The following 10 crystals of space group I4/mcm are listed with their density and mean nearest-neighbour distance, as calculated in SevenNet with SevenNet-l3i5. Mean atomic mass: from the formula, not from the calculations.

| crystal | density (g/cm³) | mean nearest-neighbour distance (Å) | mean atomic mass (u) |
|---|---|---|---|
| YAlO3 | 5.261 | 1.9842 | 32.78 |
| ScInO3 | 5.313 | 2.1222 | 41.55 |
| Ba3VO5 | 5.467 | 2.2393 | 60.33 |
| BaPbO3 | 7.906 | 2.3243 | 78.51 |
| Ta2Ni | 14.787 | 2.5721 | 140.20 |
| Ta2Co | 14.944 | 2.5742 | 140.28 |
| FeSn2 | 8.477 | 2.7522 | 97.75 |
| Hf2Ge | 12.227 | 2.7747 | 143.20 |
| TlS | 7.066 | 2.8075 | 118.22 |
| InRuSn4 | 8.039 | 2.9086 | 115.12 |

Crystals with a higher mean atomic mass mostly have a larger mean nearest-neighbour distance as well. Against the tendency: mean atomic mass 140.28 u for Ta2Co and 115.12 u for InRuSn4, mean nearest-neighbour distance 2.5742 Å and 2.9086 Å. The mean nearest-neighbour distance of Ta2Co is thus smaller despite its higher mean atomic mass. Likewise, Ta2Ni has a higher mean atomic mass than FeSn2 (140.20 u against 97.75 u) and still a smaller mean nearest-neighbour distance (2.5721 Å against 2.7522 Å).